# Point defects in crystals that contain silicon: distance to the site's neighbours and change in volume per atom

The table below lists the distance to the site's neighbours and change in volume per atom of 14 point defects in crystals that contain silicon. I calculated all values with GFN1-xTB in tblite.

```json
[
  {"crystal": "SiGe6", "crystal structure": "C2/m", "defect": "16.7% Ga", "mean distance to neighbours (Å)": 2.5425, "change in volume (%)": 0.49},
  {"crystal": "SiGe4Sn3", "crystal structure": "Cm", "defect": "Bi-doped, cell of 32 atoms", "mean distance to neighbours (Å)": 2.7327, "change in volume (%)": 0.55},
  {"crystal": "Si2Ge", "crystal structure": "Cm", "defect": "6.25% P", "mean distance to neighbours (Å)": 2.4149, "change in volume (%)": -1.32},
  {"crystal": "SiGe2Sn", "crystal structure": "P3m1", "defect": "12.5% As, +2% biaxial strain in the (0001) plane", "mean distance to neighbours (Å)": 2.6606, "change in volume (%)": -3.93},
  {"crystal": "Si3Sn", "crystal structure": "P2/m", "defect": "4.17% P", "mean distance to neighbours (Å)": 2.4946, "change in volume (%)": -3.10},
  {"crystal": "SiGe6Sn5", "crystal structure": "P31m", "defect": "As-doped, cell of 36 atoms", "mean distance to neighbours (Å)": 2.6193, "change in volume (%)": 0.00},
  {"crystal": "SiGeSn2", "crystal structure": "R-3m", "defect": "25% Ga", "mean distance to neighbours (Å)": 2.6381, "change in volume (%)": 0.40},
  {"crystal": "Si4Ge3Sn", "crystal structure": "Pm", "defect": "8.33% Bi", "mean distance to neighbours (Å)": 2.6923, "change in volume (%)": 1.52},
  {"crystal": "SiGe", "crystal structure": "wurtzite", "defect": "As-doped, cell of 36 atoms", "mean distance to neighbours (Å)": 2.4827, "change in volume (%)": -0.66},
  {"crystal": "Si3Ge2", "crystal structure": "C2/m", "defect": "16.7% B", "mean distance to neighbours (Å)": 2.1582, "change in volume (%)": -9.11},
  {"crystal": "Si2GeSn", "crystal structure": "P3m1", "defect": "B-doped, cell of 36 atoms", "mean distance to neighbours (Å)": 2.2014, "change in volume (%)": -3.14},
  {"crystal": "Si4Ge7Sn3", "crystal structure": "Cm", "defect": "14.3% As", "mean distance to neighbours (Å)": 2.5074, "change in volume (%)": -1.28},
  {"crystal": "Si2Sn", "crystal structure": "P-3m1", "defect": "B-doped, cell of 24 atoms", "mean distance to neighbours (Å)": 2.2166, "change in volume (%)": -4.82},
  {"crystal": "Si11Sn", "crystal structure": "Cm", "defect": "Ga-doped, cell of 36 atoms", "mean distance to neighbours (Å)": 2.5856, "change in volume (%)": 0.06}
]
```

I see a general tendency for the change in volume per atom to be larger when the distance to the site's neighbours is larger. It is a tendency, not a law. The tendency does not hold for SiGe2Sn with 12.5% As compared with As-doped SiGe. Although the distance to the site's neighbours of SiGe2Sn with 12.5% As is larger (2.6606 Å against 2.4827 Å), its change in volume per atom, -3.93 %, is smaller than the -0.66 % of As-doped SiGe. SiGe2Sn with 12.5% As and SiGeSn2 with 25% Ga have almost the same distance to the site's neighbours, 2.6606 Å and 2.6381 Å, but clearly different changes in volume per atom: -3.93 % and 0.40 %.